### Crystals with the zinc-blende structure: effective hole mass, band gap and lattice parameter a

Here we look at 9 crystals with the zinc-blende structure. For each one, SCAN calculations in GPAW gave the effective hole mass, band gap and lattice parameter a shown in the table.

| crystal | hole mass (mₑ) | band gap (eV) | a (Å) |
|---|---|---|---|
| CdTe | 0.181 | 1.0 | 6.509 |
| CdSe | 0.214 | 0.9 | 6.108 |
| SiSn | 0.105 | 0.7 | 6.001 |
| CdS | 0.335 | 1.5 | 5.853 |
| AlAs | 0.258 | 1.8 | 5.674 |
| SiGe | 0.160 | 0.8 | 5.544 |
| SnC | 0.177 | 0.9 | 5.039 |
| GeC | 0.318 | 1.9 | 4.576 |
| SiC | 0.473 | 1.7 | 4.361 |

- Compare the band gap and effective hole mass columns: a larger band gap tends to go with a larger effective hole mass.
- Not every pair follows this. For AlAs and CdS the band gap is 1.8 eV and 1.5 eV, and the effective hole mass is 0.258 mₑ and 0.335 mₑ, so AlAs has the larger band gap but the smaller effective hole mass.
- The same happens with GeC and SiC: the band gap of GeC is larger (1.9 eV against 1.7 eV), but its effective hole mass of 0.318 mₑ is smaller than the 0.473 mₑ of SiC.
- Among these crystals, SiSn has the smallest effective hole mass (0.105 mₑ) and SiC the largest (0.473 mₑ).